**Minimum direct gap, lattice parameter a and density for crystals of space group I-4 that contain sulfur**

Below are 9 crystals of space group I-4 that contain sulfur with their minimum direct gap, lattice parameter a and density. Each value was computed in Quantum ESPRESSO at the PBEsol level.

| crystal | minimum direct gap (eV) | a (Å) | density (g/cm³) |
|---|---|---|---|
| MoSnS4 | 0.27 | 5.5010 | 3.492 |
| AlInCu2S4 | 0.77 | 5.3597 | 4.275 |
| LiLaW2S8 | 0.87 | 6.1364 | 4.620 |
| AlCdSbS4 | 1.46 | 5.4758 | 3.760 |
| ZnIn2S4 | 1.51 | 5.4336 | 4.301 |
| GaCu2BS4 | 1.80 | 5.0857 | 4.385 |
| ZnAlGaS4 | 2.82 | 5.2484 | 3.387 |
| ZnSO4 | 5.22 | 4.9029 | 2.979 |
| MgSO4 | 5.69 | 5.2160 | 1.927 |

In most cases, where the minimum direct gap is larger, the lattice parameter a is smaller. Not all pairs follow the trend. AlCdSbS4 has a larger minimum direct gap than AlInCu2S4 (1.46 eV vs. 0.77 eV). Its lattice parameter a is larger, though: 5.4758 Å vs. 5.3597 Å. The lattice parameter a is largest for LiLaW2S8 and smallest for ZnSO4. The two values are 6.1364 Å and 4.9029 Å.

Some of these crystals exist only on paper. Whether all of them can be made is not shown by calculations like these.